Here is what I got for 12 films that contain aluminium. The table lists their surface energy and mean nearest-neighbour distance, all calculated with PET-MAD-S 1.6+D3(BJ) in UPET 0.3.1.

| crystal | crystal structure | film | surface energy (J/m²) | mean nearest-neighbour distance (Å) |
|---|---|---|---|---|
| Al3GaSb4(11-20) | R3m | 6.6 Å | 0.77 | 2.64 |
| AlIn2Sb2As(11-20) | P3m1 | 6.7 Å | 0.68 | 2.64 |
| AlInSbAs(11-20) | P3m1 | 17.3 Å | 0.65 | 2.54 |
| AlP(10-10) | wurtzite | 13.4 Å | 1.05 | 2.32 |
| Al2GaBSb2As2(010) | Cm | 6.0 Å | 0.84 | 2.31 |
| Al2GaP3(11-20) | P3m1 | 3.9 Å | 0.91 | 2.29 |
| AlCuS2(110) | I-42d | 7.5 Å | 0.79 | 2.21 |
| Sc3Al2N5(110) | I4/mmm | 6.5 Å | 1.58 | 2.05 |
| YAlO3(11-20) | R-3c | 10.6 Å | 1.81 | 1.93 |
| AlGaO3(100) | C2/m | 20.9 Å | 1.21 | 1.83 |
| Al4GeO8(001) | C2/m | 7.6 Å | 1.78 | 1.78 |
| AlIn2BN4(100) | I-4 | 6.8 Å | 2.78 | 1.68 |

Crystals with a larger mean nearest-neighbour distance mostly have a lower surface energy, though not in every case. It doesn't hold for every pair. For AlP(10-10) I get a mean nearest-neighbour distance of 2.32 Å and a surface energy of 1.05 J/m², for AlCuS2(110) a mean nearest-neighbour distance of 2.21 Å and a surface energy of 0.79 J/m², so AlP(10-10) has the larger mean nearest-neighbour distance but its surface energy is higher.